## Densities of states near the Fermi level of crystals of space group R3m that contain carbon

This page collects calculated densities of states near the Fermi level for 6 crystals of space group R3m that contain carbon. The calculations were carried out in VASP at the TPSS level. The calculations were done on structures that had previously been relaxed with rev-vdW-DF2. The mean atomic mass is not a calculated result but follows from the formula. These results do not indicate which of the crystals can be made. Some of them have so far existed only on paper.

```
crystal,DOS within 0.2 eV of the Fermi level (states/eV per atom),mean atomic mass (u)
Si2GeC2,0.243,30.56
Si3Sn2Pb2C3,0.309,77.21
Ti2Si3Sn2C3,0.464,45.34
Ta2Si3Sn2C3,0.620,71.96
GePb2C2,0.278,102.21
Zr2Si3Sn2C3,0.422,54.02
```

Among the listed crystals, the density of states near the Fermi level is highest for Ta2Si3Sn2C3, at 0.620 states/eV per atom, and lowest for Si2GeC2, at 0.243 states/eV per atom. The mean atomic mass cannot be told from the density of states near the Fermi level here, since no clear relation between the two is found.